The table gives calculated energy above the bulk, mean nearest-neighbour distance, density of states near the Fermi level and layer spacing for 15 sheets that contain tellurium. The calculations were done in VASP at the rev-vdW-DF2 level.

| crystal | form | energy above the bulk (J/m²) | mean nearest-neighbour distance (Å) | DOS within 0.2 eV of the Fermi level (states/eV per atom) | layer spacing (Å) |
|---|---|---|---|---|---|
| CrTeSe | 2 layers | 0.463 | 2.5424 | 0.547 | 6.20 |
| GaSbTeSe2 | 2 layers | 0.342 | 2.7304 | 0.165 | 9.52 |
| NbRhTe2Se2 | 2 layers | 0.376 | 2.5900 | 0.181 | 6.51 |
| CoTe2 | 3 layers | 0.704 | 2.5384 | 0.553 | 5.57 |
| ZnSiTe3 | 3 layers | 0.411 | 2.7373 | 0.473 | 9.32 |
| Cu2TeS | 4 layers | 0.605 | 2.3833 | 0.680 | 5.62 |
| GeSnPbTe4 | 2 layers | 0.464 | 2.9845 | 0.584 | 13.80 |
| TaCrTe4 | 2 layers | 0.401 | 2.7107 | 0.327 | 6.74 |
| Ta2Te | 2 layers | 0.511 | 2.8829 | 0.731 | 10.92 |
| Ga2TeSe2 | 2 layers | 0.304 | 2.6126 | 0.291 | 9.53 |
| Ti2PTe2 | 3 layers | 0.398 | 2.5958 | 0.474 | 9.58 |
| SnPbTeSe2 | 2 layers | 0.441 | 2.8583 | 0.384 | 9.96 |
| CdSnTeSe | 3 layers | 0.326 | 2.7833 | 0.145 | 8.12 |
| Ti2Te2C | 3 layers | 0.375 | 2.3790 | 0.807 | 6.54 |
| TiSnTe2Se2 | 2 layers | 0.355 | 2.6653 | 0.419 | 6.49 |

Crystals with a higher density of states near the Fermi level mostly also have a higher energy above the bulk. This does not hold for Ti2Te2C and CrTeSe, though: the density of states near the Fermi level of Ti2Te2C is higher (0.807 states/eV per atom compared with 0.547 states/eV per atom), yet its energy above the bulk is lower than that of CrTeSe (0.375 J/m² compared with 0.463 J/m²).

Ti2PTe2 and SnPbTeSe2 also break the pattern: Ti2PTe2 has the higher density of states near the Fermi level (0.474 states/eV per atom against 0.384 states/eV per atom), yet its energy above the bulk of 0.398 J/m² is lower than the 0.441 J/m² of SnPbTeSe2. CrTeSe and CoTe2 have nearly the same density of states near the Fermi level (0.547 states/eV per atom and 0.553 states/eV per atom), but their energies above the bulk are clearly different (0.463 J/m² and 0.704 J/m²).